The following table summarises Debye temperature, minimum direct gap and shear modulus for 8 crystals that contain lithium. The values were computed in the unnamed code at the PBE level.

```
crystal             elastic Debye temperature (K)  minimum direct gap (eV)  shear modulus (GPa)
Li2MgSiS4 (Pmn2_1)                            370                      3.4                18.18
Li2TaAsO6 (R3)                                655                      3.2               112.53
Li2TiF6 (P4_2/mnm)                            454                      4.5                27.23
LiAgH2 (Pmn2_1)                               333                      2.0                22.16
K2Li2GeSe4 (Fddd)                             192                      1.4                 9.72
Li2SnF6 (P-31m)                               422                      5.1                32.97
Li2CdGeSe4 (I-42m)                            210                      1.3                14.49
LiInTeSe (P3m1)                               175                      0.5                12.85
```

The minimum direct gap and the Debye temperature tend to rise together, with a larger minimum direct gap usually accompanied by a higher Debye temperature. An exception is seen for Li2SnF6 and Li2TaAsO6: Li2SnF6 has the larger minimum direct gap of the two (5.1 eV against 3.2 eV), yet its Debye temperature is lower (422 K against 655 K).

The largest minimum direct gap in the table is found for Li2SnF6 (5.1 eV), the smallest for LiInTeSe (0.5 eV). Averaged over the 3 crystals that contain selenium, the minimum direct gap is 1.1 eV. For the remaining crystals the average is 3.6 eV.